## Results for films with (110) faces: ionisation energy, electron affinity and band gap

The ionisation energy, electron affinity and band gap of 11 films with (110) faces were obtained from optB88-vdW calculations performed with SIESTA and are collected in the table. Structural relaxation had been performed with PBE before the calculations reported here.

\begin{tabular}{lrrrrr}
\hline
crystal & crystal structure & film & ionisation energy (eV) & electron affinity (eV) & band gap (eV) \\
\hline
SiGeO4(110) & C222\_1 & 10.2 Å & 8.6 & 4.668 & 3.9 \\
SiO2(110) & I-4 & 18.8 Å & 8.3 & 4.410 & 3.9 \\
HgTe(110) & zinc blende & 7.1 Å & 5.1 & 4.131 & 1.0 \\
TiPtSi(110) & half-Heusler & 10.4 Å & 4.1 & 3.894 & 0.2 \\
ScAuGe(110) & half-Heusler & 4.4 Å & 4.1 & 3.681 & 0.4 \\
In2AsP(110) & I-42d & 4.3 Å & 5.3 & 3.543 & 1.7 \\
LiGaS2(110) & I-42d & 6.0 Å & 6.2 & 3.510 & 2.7 \\
SiC(110) & zinc blende & 7.7 Å, H-capped & 5.4 & 3.122 & 2.2 \\
MgHfN2(110) & I-42d & 5.1 Å & 3.8 & 2.547 & 1.3 \\
YNbO4(110) & C2/c & 9.6 Å & 5.5 & 2.153 & 3.4 \\
Ca3BN3(110) & P4/mmm & 7.6 Å & 2.8 & 1.785 & 1.0 \\
\hline
\end{tabular}

A higher ionisation energy is, in most cases, accompanied by a larger band gap. A departure from this tendency is seen for TiPtSi(110) and Ca3BN3(110). Although the ionisation energy of TiPtSi(110) (4.1 eV) is higher than that of Ca3BN3(110) (2.8 eV), its band gap is smaller, at 0.2 eV against 1.0 eV. A mean band gap of 3.7 eV is obtained for the 3 crystals that contain oxygen, compared with 1.3 eV for the rest.